Point defects in crystals that contain cadmium: maximum shift of a host atom, outward shift of the neighbours and defect formation energy

The table below lists the maximum shift of a host atom, outward shift of the neighbours and defect formation energy of 15 point defects in crystals that contain cadmium, as calculated with PBEsol in VASP.

```
crystal    crystal structure                                                defect  max. shift of a host atom (Å)  mean outward shift of neighbours (Å)  defect formation energy (eV)
CdPb3Se3S                R3m                   Pb-on-Cd antisite, cell of 32 atoms                          0.132                                   0.1                           0.0
Li2CdAu              Heusler                   Cd-on-Au antisite, cell of 32 atoms                          0.057                                   0.1                           0.8
ZnCdO2                  P3m1                          Cd vacancy, cell of 35 atoms                          0.277                                   0.0                           4.6
CdSnB4                  Pmmm                   Sn-on-Cd antisite, cell of 24 atoms                          0.031                                   0.0                           0.2
CdHg2Te3                P3m1    Cd-on-Te antisite (next to 4 Hg), cell of 24 atoms                          0.386                                   0.0                           1.5
CdPbTe2                   Cm     Cd-on-Te antisite (site 1 of 6), cell of 24 atoms                          0.245                                   0.0                           1.5
MgZnCd2S4               P3m1                          Mg vacancy, cell of 31 atoms                          0.088                                   0.0                           5.7
Cd3Se2S                 P3m1            Cd vacancy (site 3 of 6), cell of 35 atoms                          0.133                                   0.0                           3.9
MgZn2CdO4               P3m1   O vacancy (next to 1 Mg and 3 Zn), cell of 31 atoms                          0.074                                   0.0                           4.5
Mg2Cd3Ag3              P-6m2                          Cd vacancy, cell of 23 atoms                          0.196                                  -0.1                           0.7
MnCd4S5                  R3m            Cd vacancy (site 4 of 4), cell of 29 atoms                          0.252                                  -0.1                           3.0
CdHgS2                  P3m1            Hg vacancy (site 2 of 3), cell of 35 atoms                          0.194                                  -0.1                           2.6
Cd3Os4Si3               C2/m  Cd vacancy (next to 4 Cd and 8 Os), cell of 29 atoms                          1.116                                  -0.2                           0.4
ZnCdSeS                  R3m                          Cd vacancy, cell of 27 atoms                          0.224                                  -0.2                           3.6
HgCdTe2                  R3m            Hg vacancy (site 2 of 2), cell of 31 atoms                          0.338                                  -0.3                           1.6
```

The values of the defect formation energy and of the outward shift of the neighbours appear largely unrelated in the present selection. Only neutral defects are treated, and the energies assume that atoms are exchanged with the pure elements.